The table lists the change in volume per atom and distance to the site's neighbours of 7 point defects in crystals that contain ruthenium. All values were calculated with CHGNet 0.3.0 in the chgnet package.

```
crystal       crystal structure                                           defect  change in volume (%)  mean distance to neighbours (Å)
IrRu                    WC type                                         12.5% Fe                  -1.1                             2.68
BaRu2As2                 I4/mmm                                           25% Zn                  -0.7                             2.59
Ba2Sr2RuMoO8               Amm2                       Ca-doped, cell of 42 atoms                  -0.3                             2.74
Al2Ru                      Fddd                                         12.5% Mn                  -0.1                             2.66
Al6NiRu                   P-6m2                       Ag-doped, cell of 32 atoms                   1.4                             2.74
RuO2                     rutile                                            25% F                   4.7                             2.15
GaRu                     P4/mmm  25% In, −1.5% biaxial strain in the (001) plane                   5.1                             2.67
```

Sorting the crystals by change in volume per atom does not put them in any clear order of distance to the site's neighbours. Sorted by change in volume per atom, the table starts with IrRu with 12.5% Fe at -1.1 %. It ends with GaRu with 25% In at 5.1 %.